### Films that contain zinc: calculated mean nearest-neighbour distance and surface energy

We calculated the mean nearest-neighbour distance and surface energy of 12 films that contain zinc with PET-OMat-S, using UPET 0.3.1, and collect the results in the table below.

```
crystal          crystal structure    film  mean nearest-neighbour distance (Å)  surface energy (J/m²)
ZnAl3C3(11-20)                 R3m   8.4 Å                                1.968                  1.713
Zn2Cu5(11-20)                 R-3m   6.6 Å                                2.499                  1.421
Zr2ZnPd(110)                P4/mmm   9.5 Å                                2.790                  1.384
MnZn2Au(110)                P4/mmm   7.8 Å                                2.680                  1.105
ZnCu(110)                CsCl type   8.2 Å                                2.572                  1.101
ZnSnP2(110)                  I-42d   8.0 Å                                2.409                  0.680
Zn5Se2S3(100)                   C2   4.3 Å                                2.257                  0.575
TiZnO3(0001)                   R-3  13.8 Å                                1.907                  0.507
MgZnSe2(110)                 I-42d   6.2 Å                                2.454                  0.396
ZnSe(10-10)               wurtzite  10.5 Å                                2.430                  0.272
ZnCd2Hg2S5(100)               Imm2   8.1 Å                                2.459                  0.260
ZnTe(110)              zinc blende  10.9 Å                                2.637                  0.238
```

Among the crystals considered, ZnAl3C3(11-20) has the highest surface energy (1.713 J/m²), whereas ZnTe(110) has the lowest surface energy (0.238 J/m²). We find no evident connection between the mean nearest-neighbour distance and the surface energy for this set of crystals. For the 3 crystals that contain selenium, we obtain a mean surface energy of 0.414 J/m², while the rest average 0.934 J/m².